Computed bulk modulus, Poisson's ratio and lattice parameter a in crystals of the CsCl type

Here you find 10 crystals of the CsCl type with their bulk modulus, Poisson's ratio and lattice parameter a, all calculated with MACE-MPA-0 using MACE.

| crystal | bulk modulus (GPa) | Poisson's ratio | a (Å) |
|---|---|---|---|
| YAg | 61.5 | 0.291 | 3.65 |
| LiZr | 49.3 | 0.260 | 3.35 |
| InRh | 142.4 | 0.352 | 3.24 |
| BeCo | 169.8 | 0.251 | 2.59 |
| LiPt | 105.2 | 0.300 | 2.95 |
| YCu | 71.0 | 0.291 | 3.49 |
| RuGe | 252.6 | 0.349 | 3.02 |
| ZnAu | 119.5 | 0.440 | 3.19 |
| NbMo | 254.2 | 0.373 | 3.23 |
| YAu | 82.7 | 0.324 | 3.61 |

No crystal in the table has a bulk modulus above that of NbMo (254.2 GPa) or below that of LiZr (49.3 GPa). I see a tendency for bulk modulus and lattice parameter a to move in opposite directions, with some exceptions.

Compare NbMo with LiPt: with bulk modulus values of 254.2 GPa and 105.2 GPa, the bulk modulus of NbMo is higher. Its lattice parameter a, however, is larger, at 3.23 Å against 2.95 Å. The 3 crystals that contain yttrium have a mean bulk modulus of 71.7 GPa. For the others the mean is 156.1 GPa. Moving one element down its group gives YCu 71.0 GPa, YAg 61.5 GPa, YAu 82.7 GPa. The bulk modulus follows no steady trend here.